What follows are the calculated formation energy and band gap of 15 crystals that contain magnesium. The method was PBEsol, and the program was SIESTA.

| crystal | formation energy (eV/atom) | band gap (eV) |
|---|---|---|
| Mg2Bi (P6/mmm) | 0.01 | 0.00 |
| Mg2Cu (P6_222) | -0.08 | 0.00 |
| Mg2InSn (Cmmm) | -0.16 | 0.00 |
| Lu2MgIn (Heusler) | -0.28 | 0.00 |
| MgAuSn (half-Heusler) | -0.41 | 0.00 |
| MgTiB4 (Pmmm) | -0.58 | 0.00 |
| Mg5HgTe2Se3S (Cm) | -0.96 | 1.50 |
| Mg2ZnHg3O6 (C2/m) | -1.36 | 1.42 |
| Mg2MoN2F (P-6m2) | -1.37 | 0.00 |
| MgSiN2 (Pna2_1) | -1.43 | 4.13 |
| MgZn2CdO4 (Ima2) | -1.75 | 0.93 |
| MgZn3O4 (R-3m) | -1.97 | 1.78 |
| MgO (R3m) | -2.77 | 3.28 |
| LuYMgO4 (I4mm) | -3.20 | 3.16 |
| La2MgSiO6 (R-3) | -3.35 | 3.89 |

The formation energy and the band gap mostly pull in opposite directions. A higher formation energy usually comes with a smaller band gap. The tendency does not hold for MgSiN2 and LuYMgO4. Of the two, MgSiN2 has the higher formation energy, at -1.43 eV/atom compared with -3.20 eV/atom. But its band gap of 4.13 eV is larger than the 3.16 eV of LuYMgO4. Mg5HgTe2Se3S and Mg2MoN2F also go against the trend. Mg5HgTe2Se3S has the higher formation energy, at -0.96 eV/atom against -1.37 eV/atom. Yet its band gap of 1.50 eV is larger than the 0.00 eV of Mg2MoN2F. Measured band gaps are usually larger than those that PBEsol predicts.